Calculated data: band gaps of 18 crystals of two elements. Method: PBE0. Program: the unnamed code. Structures were relaxed with PBEsol before these calculations. The mean atomic mass is not a calculated result. It follows from the formula.

| crystal | structure | band gap (eV) | mean atomic mass (u) |
|---|---|---|---|
| WSe3 | P4/ncc | 1.389 | 105.19 |
| InAs | zinc blende | 1.017 | 94.87 |
| WS3 | P4/ncc | 2.086 | 70.00 |
| La2O3 | P-3m1 | 6.079 | 65.16 |
| Sn3N4 | P31c | 2.236 | 58.88 |
| Sb2O3 | P-3m1 | 1.707 | 58.30 |
| WO3 | P4/ncc | 2.988 | 57.96 |
| ZnS | R3m | 4.183 | 48.72 |
| ZnS | zinc blende | 4.145 | 48.72 |
| Cu2O | Pn-3m | 2.830 | 47.70 |
| BaH2 | Pnma | 4.443 | 46.45 |
| Y2O3 | P-3m1 | 6.541 | 45.16 |
| ZnO | rock salt | 3.395 | 40.69 |
| As2O3 | P-3m1 | 2.283 | 39.57 |
| GeO2 | rutile | 4.269 | 34.88 |
| MgO | wurtzite | 5.816 | 20.15 |
| MgO | P6_3/mmc | 5.733 | 20.15 |
| SiO2 | P4_12_12 | 8.136 | 20.03 |

The band gap of SiO2 is 8.136 eV, the largest here. The band gap of InAs is 1.017 eV, the smallest here. A larger band gap mostly goes with a lower mean atomic mass in this table. La2O3 goes against this: its band gap is larger than that of As2O3 (6.079 eV against 2.283 eV), yet its mean atomic mass is higher (65.16 u against 39.57 u). The 3 crystals that contain tungsten have a mean band gap of 2.154 eV. The others have a mean band gap of 4.188 eV.